Point defects in crystals that contain oxygen: outward shift of the neighbours and gap between filled and empty levels

The table below lists the outward shift of the neighbours and gap between filled and empty levels of 8 point defects in crystals that contain oxygen, all calculated with PBEsol in Quantum ESPRESSO 7.5.

```
crystal     crystal structure                                                                 defect  mean outward shift of neighbours (Å)  gap between filled and empty levels (eV)
Ag3PO4                  P-43n                                            P vacancy, cell of 31 atoms                                  0.41                                       0.0
CsRbO            half-Heusler  Cs vacancy, −0.5% biaxial strain in the (001) plane, cell of 23 atoms                                  0.09                                       0.0
BaSrTi2O6                  Cm                             Ti vacancy (site 2 of 2), cell of 29 atoms                                  0.12                                       0.0
Zr3GeO8                 I-42m                             Zr vacancy (4-fold site), cell of 23 atoms                                  0.06                                       0.0
Na3Cr3GeO8               P2/m                             Cr vacancy (site 2 of 2), cell of 29 atoms                                  0.18                                       0.1
Ba3TiAl2O8                 Cm                              O vacancy (site 8 of 8), cell of 27 atoms                                 -0.08                                       0.5
TaSbO5                     Pm                                    Sb-on-Ta antisite, cell of 28 atoms                                  0.01                                       1.0
CaTi2PbO6                P4mm                                    Pb-on-Ca antisite, cell of 40 atoms                                  0.01                                       1.9
```

Crystals with a larger outward shift of the neighbours tend to have a smaller gap between filled and empty levels. An example of an exception is provided by the Cr vacancy in Na3Cr3GeO8 and the Zr vacancy in Zr3GeO8. The outward shift of the neighbours is larger for the Cr vacancy in Na3Cr3GeO8 (0.18 Å) than for the Zr vacancy in Zr3GeO8 (0.06 Å), but the gap between filled and empty levels is larger for the Cr vacancy in Na3Cr3GeO8, at 0.1 eV against 0.0 eV.